# A table of sheets that contain magnesium with their minimum direct gap and electron affinity

Calculations with PBE0@PBE in GPAW supply the minimum direct gap and electron affinity of 7 sheets that contain magnesium, and these values make up the table below. The geometries were not optimized anew: they had been relaxed beforehand with PBE+D3(BJ).

| crystal | form | minimum direct gap (eV) | electron affinity (eV) |
|---|---|---|---|
| MgPb3I8 | 2 layers | 3.954 | 3.02 |
| MgCdI4 | 4 layers | 4.153 | 3.33 |
| Mg2SnBr6 | 2 layers | 4.519 | 2.86 |
| Mg2H2O3 | 3 layers | 4.995 | 0.53 |
| MgCdCl4 | single layer | 6.496 | 2.84 |
| MgZnCl4 | 2 layers | 6.879 | 2.56 |
| MgCl2 | 2 layers | 8.075 | 1.53 |

The electron affinity ranges from 0.53 eV for Mg2H2O3 to 3.33 eV for MgCdI4. The minimum direct gap and the electron affinity tend to move in opposite directions: where the minimum direct gap is larger, the electron affinity is mostly smaller. Consider, as a counterexample, MgZnCl4 and Mg2H2O3. The minimum direct gap is 6.879 eV for MgZnCl4 and 4.995 eV for Mg2H2O3, whereas the electron affinity is 2.56 eV and 0.53 eV, so the electron affinity of MgZnCl4 is larger despite its larger minimum direct gap.